A table of mean nearest-neighbour distance and work function for sheets that contain tantalum

We begin with a table of 11 sheets that contain tantalum. It shows the mean nearest-neighbour distance and work function of each crystal, calculated in VASP with r2SCAN.

```json
[
  {"crystal": "TaWS4", "mean nearest-neighbour distance (Å)": 2.4264, "work function (eV)": 5.985},
  {"crystal": "TaMo3S8", "mean nearest-neighbour distance (Å)": 2.4120, "work function (eV)": 5.973},
  {"crystal": "Ta2CS2", "mean nearest-neighbour distance (Å)": 2.3336, "work function (eV)": 5.613},
  {"crystal": "TaMoSe4", "mean nearest-neighbour distance (Å)": 2.5562, "work function (eV)": 5.593},
  {"crystal": "TaWSe4", "mean nearest-neighbour distance (Å)": 2.5533, "work function (eV)": 5.441},
  {"crystal": "TaSnSeS3", "mean nearest-neighbour distance (Å)": 2.5148, "work function (eV)": 5.420},
  {"crystal": "ZrHfTaS6", "mean nearest-neighbour distance (Å)": 2.5004, "work function (eV)": 5.218},
  {"crystal": "HfTaSe2S2", "mean nearest-neighbour distance (Å)": 2.5288, "work function (eV)": 5.042},
  {"crystal": "TaWTe4", "mean nearest-neighbour distance (Å)": 2.7455, "work function (eV)": 4.995},
  {"crystal": "Ta3Te4S2", "mean nearest-neighbour distance (Å)": 2.6018, "work function (eV)": 4.543},
  {"crystal": "TaTe2", "mean nearest-neighbour distance (Å)": 2.7989, "work function (eV)": 4.462}
]
```

Among these crystals, the mean nearest-neighbour distance is largest for TaTe2 and smallest for Ta2CS2, with values of 2.7989 Å and 2.3336 Å respectively. Broadly speaking, the work function decreases as the mean nearest-neighbour distance increases in this set, so that a larger mean nearest-neighbour distance generally means a smaller work function. The trend does not hold for TaMoSe4 and ZrHfTaS6. Although the mean nearest-neighbour distance of TaMoSe4 is larger (2.5562 Å compared with 2.5004 Å), its work function of 5.593 eV is larger than the 5.218 eV of ZrHfTaS6.